## Computed volume per atom and density of crystals that contain lanthanum

We calculated the volume per atom and density of 12 crystals that contain lanthanum with PET-OMat-S. The calculations were run in UPET, and the results are collected in the table below. The mean atomic mass needs no calculation of this kind, since it is fixed by the formula of each crystal.

| crystal | structure | volume per atom (Å³) | mean atomic mass (u) | density (g/cm³) |
|---|---|---|---|---|
| LaFe2Ir2As12 | C2/m | 18.1 | 90.24 | 8.272 |
| LaF3 | Fm-3m | 12.6 | 48.98 | 6.457 |
| LaRe2SiC | Cmcm | 16.6 | 110.29 | 11.038 |
| LaCrO3 | cubic perovskite | 12.1 | 47.78 | 6.566 |
| La3TiAl2O9 | P4/mmm | 11.5 | 44.17 | 6.365 |
| LaCuSn | P6_3/mmc | 25.1 | 107.06 | 7.095 |
| LaCoNiGe2 | I-4m2 | 17.5 | 80.36 | 7.634 |
| La2MnSb4 | P-4m2 | 29.2 | 117.11 | 6.663 |
| LaHg | CsCl type | 29.9 | 169.75 | 9.422 |
| La2CdAu4Ge | R-3m | 23.5 | 156.34 | 11.036 |
| La2ScFeO6 | P-6m2 | 14.9 | 47.46 | 5.282 |
| LaMgSi | I4_1md | 25.4 | 63.77 | 4.162 |

The mean atomic mass and the volume per atom tend to go together here. Where the mean atomic mass is higher, the volume per atom is mostly larger as well. LaRe2SiC and LaMgSi show an exception. The mean atomic mass is higher for LaRe2SiC (110.29 u, against 63.77 u for LaMgSi), yet the volume per atom of LaRe2SiC is smaller: 16.6 Å³ against 25.4 Å³.